For 19 crystals of two elements, we calculated formation energy and density of states near the Fermi level with PBE, using GPAW 26.7.0. The results are given in the following table. Only the mean atomic mass is not a calculated quantity here. It is fixed by the formula.

```
crystal	formation energy (eV/atom)	DOS within 0.2 eV of the Fermi level (states/eV per atom)	mean atomic mass (u)
GaSi (wurtzite)	0.332	0.4	49
Al2Sn (Pnnm)	0.313	0.5	58
CdAs (wurtzite)	0.173	0.5	94
ZrAg5 (F-43m)	0.070	0.7	105
Ag2Hg (P6_3/mmc)	0.062	0.3	139
TlBi2 (P6/mmm)	-0.006	0.5	207
Fe7Co (C2/m)	-0.012	0.8	56
CrNi4 (I4/m)	-0.013	1.3	57
Au2Pd (I4/mmm)	-0.067	0.4	167
Rb5Au3 (P3m1)	-0.134	0.5	127
NaHg (Cmcm)	-0.256	0.4	112
Mo5As4 (I4/m)	-0.290	0.5	87
Pt2Ge (P-62m)	-0.352	0.2	154
LaAl4 (I4/mmm)	-0.357	0.5	49
TiH (P4_2/mmc)	-0.369	0.6	24
LiAu (R-3m)	-0.413	0.3	102
Ta2C (P-31m)	-0.607	0.4	125
BaSn (Cmcm)	-0.707	0.4	128
ScS (rock salt)	-1.898	0.5	39
```

Comparing the density of states near the Fermi level with the formation energy across the table reveals no consistent pattern.